### Computed values of Fermi velocity, elastic constant C13 and band gap for crystals that contain aluminium

Calculated values of Fermi velocity, elastic constant C13 and band gap are given below for 10 crystals that contain aluminium. All were obtained with PBEsol using VASP 6.6.1.

| crystal | structure | mean Fermi velocity (×10⁵ m/s) | C13 (GPa) | band gap (eV) |
|---|---|---|---|---|
| AlWMo | I4mm | 3.55 | 154.25 | 0.0 |
| NbAlC2 | P4/mmm | 4.82 | 142.07 | 0.0 |
| CrAlMo | I4mm | 2.77 | 140.69 | 0.0 |
| AlCoAg | I4mm | 4.26 | 126.08 | 0.0 |
| Al2Pt | P4/mmm | 7.96 | 124.99 | 0.0 |
| TiAl2Rh | P4/mmm | 3.79 | 119.70 | 0.0 |
| AlAg | P-3m1 | 8.57 | 76.03 | 0.0 |
| Al2Cd | CdI2 type | 12.21 | 57.60 | 0.0 |
| Al3Ag | P4/mmm | 11.10 | 56.46 | 0.0 |
| ScAlAs2 | P4/mmm | 5.92 | 40.03 | 0.0 |

The elastic constant C13 is mostly lower where the Fermi velocity is higher. An exception is formed by NbAlC2 and TiAl2Rh: the Fermi velocity of NbAlC2 (4.82 ×10⁵ m/s) is higher than that of TiAl2Rh (3.79 ×10⁵ m/s), yet its elastic constant C13 (142.07 GPa) is higher than that of TiAl2Rh (119.70 GPa). Also inconsistent with the tendency are the values for AlAg and ScAlAs2. The elastic constant C13 of AlAg is higher (76.03 GPa against 40.03 GPa), even though AlAg has the higher Fermi velocity (8.57 ×10⁵ m/s against 5.92 ×10⁵ m/s). Among the crystals listed, AlWMo has the highest elastic constant C13, at 154.25 GPa, and ScAlAs2 the lowest, at 40.03 GPa.

Band gaps calculated with PBEsol are usually smaller than measured ones.